Table of density of states near the Fermi level and Fermi velocity for crystals that contain silicon

For 11 crystals that contain silicon I ran PBE calculations in Elk 10.4.9. The table shows the resulting density of states near the Fermi level and Fermi velocity. The mean atomic mass in the table is taken from the formula and is not a calculation result.

```
crystal     structure  DOS within 0.2 eV of the Fermi level (states/eV per atom)  mean Fermi velocity (×10⁵ m/s)  mean atomic mass (u)
NiMoSi   half-Heusler                                                        1.0                            1.97                    61
PdMoSi   half-Heusler                                                        0.8                            1.94                    77
CoPdSi2        P4/mmm                                                        0.7                            4.16                    55
FeRu2Si       Heusler                                                        0.7                            3.31                    72
NiPdSi   half-Heusler                                                        0.6                            6.66                    64
VSi              Amm2                                                        0.6                            4.42                    40
TaSi            I-4m2                                                        0.5                            6.19                   105
InSi            I-4m2                                                        0.5                           10.05                    71
HfSiN2         P4/mmm                                                        0.4                            7.32                    59
CoSi2        fluorite                                                        0.4                            7.38                    38
SiC           WC type                                                        0.3                           10.77                    20
```

Of all the entries, SiC comes out with the highest Fermi velocity (10.77 ×10⁵ m/s), while the lowest Fermi velocity belongs to PdMoSi (1.94 ×10⁵ m/s). The density of states near the Fermi level and the Fermi velocity run against each other fairly well: a higher density of states near the Fermi level mostly means a lower Fermi velocity, with some exceptions. I'd point to InSi and HfSiN2 as one exception. The density of states near the Fermi level is 0.5 states/eV per atom for InSi and 0.4 states/eV per atom for HfSiN2, while the Fermi velocity is 10.05 ×10⁵ m/s for InSi and 7.32 ×10⁵ m/s for HfSiN2, so the Fermi velocity of InSi is higher despite its higher density of states near the Fermi level.